Here I have collected minimum direct gap and formation energy for 8 crystals of three elements. All values were calculated with RPBE, using the unnamed plane-wave code.

```
crystal  structure  minimum direct gap (eV)  formation energy (eV/atom)
Li8S3O       Pm-3m                      3.1                     −1.3317
Li8Se3O      Pm-3m                      2.5                     −1.2388
SiGeO4        Cmmm                      2.5                     −1.8447
Li8Te3O      Pm-3m                      1.8                     −1.0442
SnSiO4        Cmmm                      1.7                     −1.7595
Zn4SeS3       P3m1                      1.5                     −0.7460
Cd4SeS3       P3m1                      0.8                     −0.6332
TaBC2       P6_3mc                      0.3                      0.4603
```

There is a tendency for the formation energy to go down as the minimum direct gap goes up, with some exceptions. Li8Se3O and SnSiO4 go against this tendency. Li8Se3O has the larger minimum direct gap (2.5 eV against 1.7 eV), yet its formation energy is higher (−1.2388 eV/atom against −1.7595 eV/atom). The series Li8S3O 3.1 eV, Li8Se3O 2.5 eV, Li8Te3O 1.8 eV shows the minimum direct gap decreasing with each step down the group.